# Computed band gaps for crystals of space group Cmcm

Using HSE06@PBE in GPAW, we calculated the band gaps of 19 crystals of space group Cmcm, and the results are collected in the table below. Before any of these values were calculated, the structures were relaxed using PBE. The mean atomic mass in the table is not a calculated result, but follows directly from each formula. These results do not reveal whether each crystal can be produced in practice. A few of them exist only on paper.

| crystal | band gap (eV) | mean atomic mass (u) |
|---|---|---|
| Na2AuSb | 0.690 | 91.2 |
| Na2AuP | 0.810 | 68.5 |
| Na2AuAs | 0.812 | 79.5 |
| Ga2Tl2Te3Se | 0.973 | 126.2 |
| Si | 1.077 | 28.1 |
| K2AgBi | 1.177 | 98.8 |
| RbAu2Br3 | 2.314 | 119.9 |
| CsAu2I3 | 2.371 | 151.3 |
| Ta3N5 | 2.424 | 76.6 |
| Li4GeS2O2 | 3.004 | 21.8 |
| MgGe2O5 | 3.738 | 31.2 |
| Hf3GeO8 | 3.984 | 61.3 |
| SrLa2O4 | 4.389 | 61.3 |
| LaLu2NbO7 | 5.026 | 63.1 |
| Y3TaO7 | 5.419 | 50.9 |
| Y2HfO5 | 5.836 | 54.5 |
| Li4GeO4 | 5.890 | 18.3 |
| MgSO4 | 7.493 | 20.1 |
| CaLiF3 | 8.782 | 20.8 |

As a loose trend, the mean atomic mass is lower in those crystals whose band gap is larger. The trend is not without exceptions. The band gap of CsAu2I3 is larger than that of Na2AuP, 2.371 eV compared with 0.810 eV, but the mean atomic mass of CsAu2I3 is higher: 151.3 u against 68.5 u. A further exception comes from LaLu2NbO7 and Si. The band gap of LaLu2NbO7 is larger, 5.026 eV compared with 1.077 eV, but its mean atomic mass of 63.1 u is higher than the 28.1 u found for Si. No single direction emerges for the band gap in Na2AuP 0.810 eV, Na2AuAs 0.812 eV, Na2AuSb 0.690 eV, even though only one element changes down a group.